Table of longitudinal speed of sound, elastic constant C44 and Debye temperature for crystals that contain molybdenum

The longitudinal speed of sound, elastic constant C44 and Debye temperature of 7 crystals that contain molybdenum follow. They were calculated with GPAW 26.7.0, using PBE.

| crystal | longitudinal speed of sound (km/s) | C44 (GPa) | elastic Debye temperature (K) |
|---|---|---|---|
| MoC (rock salt) | 7.97 | 118.37 | 657 |
| HfMoN2 (P-6m2) | 6.87 | 179.61 | 596 |
| MoSiAs (P4/nmm) | 6.20 | 87.28 | 456 |
| TiMoGe2 (P-6m2) | 5.67 | 110.44 | 407 |
| IrMoSi (half-Heusler) | 5.40 | 81.88 | 330 |
| CuMo (P4/mmm) | 5.30 | 115.87 | 331 |
| BaMoGeO6 (P312) | 5.26 | 30.33 | 357 |

Of all entries, MoC has the highest longitudinal speed of sound: 7.97 km/s. At the other end is BaMoGeO6, with 5.26 km/s. The longitudinal speed of sound and the Debye temperature tend to rise together. A higher longitudinal speed of sound usually comes with a higher Debye temperature. An exception: IrMoSi has a higher longitudinal speed of sound than BaMoGeO6 (5.40 km/s against 5.26 km/s). Its Debye temperature is lower all the same (330 K against 357 K).